# Crystals of space group P2/m compared by mean nearest-neighbour distance and formation energy

We calculate the mean nearest-neighbour distance and formation energy of 10 crystals of space group P2/m. We use PBEsol and run the calculations in Quantum ESPRESSO 7.5. The table below shows the results. No calculation gives the mean atomic mass. We take it from the formula.

\begin{tabular}{lrrr}
\hline
crystal & mean nearest-neighbour distance (Å) & formation energy (eV/atom) & mean atomic mass (u) \\
\hline
YSc2AlN4 & 2.2100 & -1.681 & 33 \\
Y4Sc3InN8 & 2.3087 & -1.665 & 45 \\
NbCuBr2F & 2.3489 & -0.747 & 67 \\
Nb7MoN8 & 2.1588 & -1.089 & 54 \\
Sc5GaN6 & 2.1966 & -1.754 & 32 \\
ZrNb7N8 & 2.1653 & -1.307 & 53 \\
Ti3Ta2Ru5 & 2.6547 & -0.581 & 101 \\
HfTi5N6 & 2.1022 & -1.942 & 42 \\
ZrHf2C2N & 2.2766 & -1.368 & 81 \\
TiNbCu2 & 2.6416 & -0.008 & 67 \\
\hline
\end{tabular}

Crystals with a higher formation energy mostly have a larger mean nearest-neighbour distance as well. An exception is Nb7MoN8 against YSc2AlN4: Nb7MoN8 has the higher formation energy of the two (−1.089 eV/atom against −1.681 eV/atom), yet its mean nearest-neighbour distance of 2.1588 Å is smaller than that of YSc2AlN4 (2.2100 Å). The mean nearest-neighbour distance ranges from 2.1022 Å for HfTi5N6 to 2.6547 Å for Ti3Ta2Ru5.